This table covers 6 crystals that contain aluminium. The columns give mean nearest-neighbour distance, density and formation energy, calculated with PBE using the unnamed plane-wave code. These results do not tell us whether every crystal here can be made. Some of them exist only on paper.

```
crystal                 mean nearest-neighbour distance (Å)  density (g/cm³)  formation energy (eV/atom)
KYAl2Au2 (Cm)                                         2.775              6.9                       -0.35
Al3NiRu2 (Pmmm)                                       2.541              7.2                       -0.71
Al3In3Sb2AsP3 (Aem2)                                  2.521              4.3                       -0.29
Ba4TaNbAl2O12 (I4/mmm)                                2.146              6.8                       -2.91
Sc3AlN4 (P4/mmm)                                      2.132              4.2                       -1.63
VAlNi2O6 (R3)                                         1.864              5.1                       -1.77
```

The formation energy ranges from -2.91 eV/atom for Ba4TaNbAl2O12 to -0.29 eV/atom for Al3In3Sb2AsP3. The mean nearest-neighbour distance and the formation energy tend to rise together. KYAl2Au2 and Al3In3Sb2AsP3 go against the tendency. The mean nearest-neighbour distance is larger for KYAl2Au2, at 2.775 Å against 2.521 Å. Its formation energy is still lower, at -0.35 eV/atom against -0.29 eV/atom.